Using VASP with r2SCAN, the density of states near the Fermi level and mean nearest-neighbour distance were calculated for each of 7 films with (100) faces, and the table records the results.

| crystal | crystal structure | film | DOS within 0.2 eV of the Fermi level (states/eV per atom) | mean nearest-neighbour distance (Å) |
|---|---|---|---|---|
| LaOs2Si2(100) | I4/mmm | 6.3 Å | 0.7 | 2.5433 |
| NiCu5(100) | C2/m | 7.5 Å | 0.5 | 2.4429 |
| GaNiIrBi(100) | Pmn2_1 | 7.8 Å | 0.5 | 2.4850 |
| Ta3WN4(100) | Imm2 | 5.8 Å | 0.5 | 2.0970 |
| PdPtSiGe(100) | Pmn2_1 | 3.6 Å | 0.6 | 2.4171 |
| Si3GeC2(100) | I-4m2 | 6.5 Å | 0.2 | 1.9307 |
| TiPtSi2(100) | Pmn2_1 | 6.0 Å | 0.6 | 2.4912 |

As a rule, though not without exceptions, the crystals with the higher density of states near the Fermi level were also those with the larger mean nearest-neighbour distance. One exception was PdPtSiGe(100). Its density of states near the Fermi level of 0.6 states/eV per atom was higher than the 0.5 states/eV per atom of GaNiIrBi(100), but its mean nearest-neighbour distance of 2.4171 Å was smaller than the 2.4850 Å of GaNiIrBi(100). Of all entries, LaOs2Si2(100) had the largest mean nearest-neighbour distance (2.5433 Å) and Si3GeC2(100) the smallest mean nearest-neighbour distance (1.9307 Å).